Surface energy and mean nearest-neighbour distance for a set of films that contain silicon

Given below are surface energy and mean nearest-neighbour distance of 15 films that contain silicon, as calculated with MACE-MPA-0 using MACE 0.3.16.

```
crystal           crystal structure    film  surface energy (J/m²)  mean nearest-neighbour distance (Å)
Si2Ge2SnC(11-20)               P3m1   3.8 Å                  0.798                                 2.13
BeSiAs2(110)                  I-42d  11.3 Å                  0.821                                 2.28
CoNi2Si6(100)                  Immm   5.6 Å                  1.357                                 2.31
HfTiSi2Ge2(100)                  C2   6.6 Å                  1.454                                 2.62
TaWSi2Ge2(100)                 C2/m   4.1 Å                  1.475                                 2.55
CoCuSi2(010)                 Pmn2_1  10.3 Å                  1.673                                 2.29
RuSi(110)                 CsCl type   8.3 Å                  1.728                                 2.50
NbWSi4(010)                  P2_1/m   4.6 Å                  1.764                                 2.57
NiIrSi2(100)                 Pmn2_1   5.2 Å                  1.897                                 2.32
MnCo2Si(110)                Heusler   7.8 Å                  1.960                                 2.38
VSiGe(110)                     F222   8.2 Å                  1.962                                 2.47
CoSi(001)                     P2_13   6.6 Å                  1.982                                 2.30
MoSiC2(11-20)                   R3m   6.2 Å                  1.985                                 1.88
WMoSi2C4(11-20)                P3m1   7.7 Å                  2.250                                 1.90
VCoSi(100)                     Pnma   5.9 Å                  2.910                                 2.31
```

Of all entries, VCoSi(100) has the highest surface energy (2.910 J/m²) and Si2Ge2SnC(11-20) the lowest (0.798 J/m²). No clear relation between the mean nearest-neighbour distance and the surface energy is seen in this table.